Calculated values of net spin moment per atom and density of states near the Fermi level are given for 13 crystals that contain iron. All calculations were carried out in the unnamed plane-wave code at the r2SCAN level. Prior to these calculations, all structures were relaxed with PBE.

```
crystal             net moment per atom (μB)  DOS within 0.2 eV of the Fermi level (states/eV per atom)
FeCoNiPd (P4mm)                         1.46                                                       0.80
FeNiW6 (Pm-3)                           0.38                                                       0.76
TiFe2BiO6 (R3)                          0.00                                                       0.71
Fe7CoN2 (P4/mmm)                        2.07                                                       0.68
Fe2Co2Ni3Pt (P4mm)                      1.51                                                       0.55
FeAu4 (R-3m)                            0.64                                                       0.53
FeCo (C2/m)                             2.34                                                       0.50
FeCuSeO (P3m1)                          1.11                                                       0.46
FeCoB2 (Pmn2_1)                         0.32                                                       0.44
GaFe3 (Cu3Au type)                      1.82                                                       0.42
FeCo3B2 (Fmm2)                          1.10                                                       0.40
Na2CrFeF6 (C2/m)                        0.77                                                       0.32
Cr2FeAuO4 (C2/m)                        1.13                                                       0.13
```

No clear relation between the net spin moment per atom and the density of states near the Fermi level is seen in this table. At the upper end of the range of net spin moment per atom lies FeCo with 2.34 μB. At the lower end lies TiFe2BiO6 with 0.00 μB. A similar net spin moment per atom does not imply a similar density of states near the Fermi level, as seen for FeCuSeO (1.11 μB, 0.46 states/eV per atom) and Cr2FeAuO4 (1.13 μB, 0.13 states/eV per atom).